## Calculated density, lattice parameter a and minimum direct gap of crystals with the zinc-blende structure

This table holds calculated values of the density, lattice parameter a and minimum direct gap for 17 crystals with the zinc-blende structure, obtained with r2SCAN+D3(BJ) in VASP.

| crystal | density (g/cm³) | a (Å) | minimum direct gap (eV) |
|---|---|---|---|
| CdTe | 5.744 | 6.522 | 1.21 |
| AlSb | 4.239 | 6.154 | 2.13 |
| CdSe | 5.585 | 6.106 | 1.06 |
| GaSb | 5.603 | 6.103 | 0.50 |
| InP | 4.770 | 5.877 | 1.12 |
| AlAs | 3.749 | 5.652 | 2.75 |
| ZnSe | 5.360 | 5.634 | 1.94 |
| MgS | 2.104 | 5.624 | 4.24 |
| LiCl | 1.785 | 5.403 | 6.91 |
| ZnS | 4.205 | 5.359 | 2.79 |
| BeSe | 4.309 | 5.138 | 5.15 |
| SnC | 6.769 | 5.043 | 1.01 |
| BeS | 2.396 | 4.847 | 6.24 |
| BAs | 5.258 | 4.767 | 3.45 |
| BP | 3.019 | 4.513 | 3.67 |
| GaN | 6.131 | 4.493 | 2.18 |
| SiC | 3.256 | 4.341 | 5.07 |

- Crystals with a higher density tend to have a smaller minimum direct gap, though the relation is not strict.
- An exception is GaN: its density of 6.131 g/cm³ is higher than that of InP (4.770 g/cm³), while its minimum direct gap of 2.18 eV is larger than that of InP (1.12 eV).
- With 4.239 g/cm³ and 4.309 g/cm³, the density of AlSb and BeSe is almost equal, while the minimum direct gap is 2.13 eV for AlSb and 5.15 eV for BeSe.
- The density ranges from 1.785 g/cm³ for LiCl to 6.769 g/cm³ for SnC.
- The 3 crystals that contain sulfur have a mean density of 2.902 g/cm³, the others a mean of 4.684 g/cm³.